Here are Poisson's ratio, elastic constant C44 and elastic constant C12 for 8 crystals of space group P-3m1. None of these are measured. They were calculated with PBEsol in the unnamed code.

| crystal | Poisson's ratio | C44 (GPa) | C12 (GPa) |
|---|---|---|---|
| Nb4W5 | 0.33 | 112 | 193.3 |
| ZrHf2CN2 | 0.22 | 202 | 136.1 |
| Zr2SiN3 | 0.28 | 160 | 152.9 |
| AlWN2 | 0.23 | 201 | 178.2 |
| Cd3SeS2 | 0.31 | 39 | 56.4 |
| Al2InN3 | 0.23 | 138 | 133.5 |
| Ti3Al2Mo | 0.29 | 67 | 113.8 |
| K2PdC2 | 0.31 | 6 | 17.3 |

The Poisson's ratio ranges from 0.22 for ZrHf2CN2 to 0.33 for Nb4W5. As a rule, a higher elastic constant C44 comes with a lower Poisson's ratio. The rule is not strict. The tendency does not hold for Nb4W5 and Cd3SeS2. The elastic constant C44 is 112 GPa for Nb4W5 and 39 GPa for Cd3SeS2. The Poisson's ratio is 0.33 for Nb4W5 and 0.31 for Cd3SeS2, so higher for Nb4W5. Consider the 4 crystals that contain nitrogen. On average their Poisson's ratio is 0.24. The remaining crystals average 0.31.